Density and volume per atom for a set of crystals of space group P2_1/c

This table holds calculated values for 10 crystals of space group P2_1/c. It gives their density and volume per atom. PET-MAD-S 1.6 in UPET was used.

```
crystal  density (g/cm³)  volume per atom (Å³)
HfO2                10.1                 11.57
CoAuSe4              8.1                 19.53
Pb2O3                9.8                 15.66
FeAsS                6.3                 14.24
TiO2                 4.5                  9.83
RuSbS                7.6                 18.52
MgSbF5               4.2                 13.64
ZnP2                 3.6                 19.62
ZrO2                 5.8                 11.82
TaAsO                9.8                 15.35
```

The volume per atom ranges from 9.83 Å³ for TiO2 to 19.62 Å³ for ZnP2. The density and the volume per atom show no clear relation in this table. To get the density, divide the mean atomic mass in u by the volume per atom in Å³. Then multiply by 1.6605. The result is in g/cm³. Among the crystals, 5 contain oxygen. On average, their volume per atom is 12.85 Å³. The remaining crystals average 17.11 Å³. Consider TiO2 9.83 Å³, ZrO2 11.82 Å³, HfO2 11.57 Å³. One element goes down a group from each crystal to the next. The volume per atom does not change in one direction.